Point defects in crystals that contain oxygen and their defect formation energy and maximum gap near the Fermi level

The table below lists the defect formation energy and maximum gap near the Fermi level of 11 point defects in crystals that contain oxygen. All values were calculated with PBEsol in VASP 6.6.1.

| crystal | crystal structure | defect | defect formation energy (eV) | max. gap near the Fermi level (eV) |
|---|---|---|---|---|
| Al2GaInO6 | Cm | Al vacancy (6-fold site), cell of 29 atoms | 12.35 | 2.54 |
| AlGaO3 | R-3 | Al vacancy, cell of 39 atoms | 12.21 | 3.71 |
| ZnGaTlO4 | R3m | Tl vacancy, cell of 27 atoms | 6.22 | 0.68 |
| ScGaIn2O6 | R3 | In interstitial, cell of 41 atoms | 6.04 | 1.52 |
| CsAlMo2O8 | P-3m1 | Al-on-Mo antisite, cell of 36 atoms | 5.16 | 3.27 |
| ScInO3 | P6_3/mmc | O vacancy (4-fold site), cell of 29 atoms | 4.69 | 1.16 |
| NaNbO3 | R-3 | Nb-on-Na antisite, cell of 40 atoms | 3.07 | 2.85 |
| HfZn2GeO6 | R3 | Ge-on-Zn antisite (site 1 of 2), cell of 40 atoms | 2.07 | 1.85 |
| CaMgO2 | R-3m | O interstitial, cell of 29 atoms | 1.56 | 4.21 |
| Bi2SeO2 | I4/mmm | H interstitial, cell of 26 atoms | 1.00 | 0.55 |
| AlInO3 | R3c | Al-on-In antisite, cell of 40 atoms | -3.13 | 2.55 |

The defect formation energy and the maximum gap near the Fermi level appear to vary independently of each other within this set. The maximum gap near the Fermi level ranges from 0.55 eV for the H interstitial in Bi2SeO2 to 4.21 eV for the O interstitial in CaMgO2. All defects are taken as neutral. The energies are given for atoms exchanged with the pure elements.